Reading a table of crystals of space group Cm: minimum direct gaps

The minimum direct gaps of 10 crystals of space group Cm appear in the table that follows. They come from calculations with PBE0@PBE, carried out in GPAW 26.7.0. Before these calculations were made, each structure was relaxed using rev-vdW-DF2. We should add that the mean atomic mass comes from the formula of each crystal rather than from the calculations. Calculations of this kind do not show whether all of these crystals can be made, and some of them exist only on paper.

```
crystal     mean atomic mass (u)  minimum direct gap (eV)
GeBiSbSe4                 102.75                      0.7
GeSn3O4                    61.59                      3.1
YAl3B2N6                   22.96                      3.0
Sn3PbO4                    78.42                      3.0
WMoTe4                    131.70                      2.1
Al3InB2N6                  25.12                      3.1
CdSn3O4                    66.57                      2.3
CdSnO2                     65.78                      2.8
Ge3Pb5O8                   86.37                      2.5
Mo4Te2SeS5                 73.19                      1.9
```

The mean atomic mass and the minimum direct gap broadly move in opposite directions: the crystals with a higher mean atomic mass are, for the most part, those with a smaller minimum direct gap. Compare GeSn3O4 with YAl3B2N6. The mean atomic mass of GeSn3O4 is higher (61.59 u against 22.96 u), while its minimum direct gap is larger (3.1 eV against 3.0 eV).